For 12 crystals of two elements, the minimum direct gap, effective electron mass and effective hole mass were calculated with r2SCAN, using Quantum ESPRESSO, and are collected in the table below. Before these calculations, the structures had been relaxed with PBEsol.

```
crystal,minimum direct gap (eV),electron mass (mₑ),hole mass (mₑ)
Y2O3 (P-3m1),5.3,0.79,0.9
BP (zinc blende),3.6,0.30,0.3
SiO2 (I-42d),6.4,0.54,3.2
CdF2 (fluorite),4.2,0.39,2.7
Li2S (antifluorite),5.0,0.39,0.7
NaO (P-62m),2.8,0.71,2.7
SrO (rock salt),3.9,0.51,0.9
CdS (wurtzite),1.5,0.15,0.4
SiS2 (P4_12_12),3.3,0.62,0.7
HfO2 (P4_2/nmc),4.9,0.78,1.2
Mg3P2 (P-3m1),2.4,0.34,0.3
AlP (zinc blende),3.8,0.32,0.4
```

With 0.79 mₑ, the effective electron mass of Y2O3 is the largest in the table. The effective electron mass of CdS, 0.15 mₑ, is the smallest. As a tendency, a larger effective hole mass goes with a larger effective electron mass. A few crystals may depart from it. Compare SiO2 with Y2O3: the effective hole mass is larger for SiO2 (3.2 mₑ) than for Y2O3 (0.9 mₑ), while the effective electron mass of SiO2 (0.54 mₑ) is smaller than that of Y2O3 (0.79 mₑ). This is an exception to the tendency. Averaged over the 5 crystals that contain oxygen, the effective electron mass comes to 0.67 mₑ, compared with 0.36 mₑ for the rest.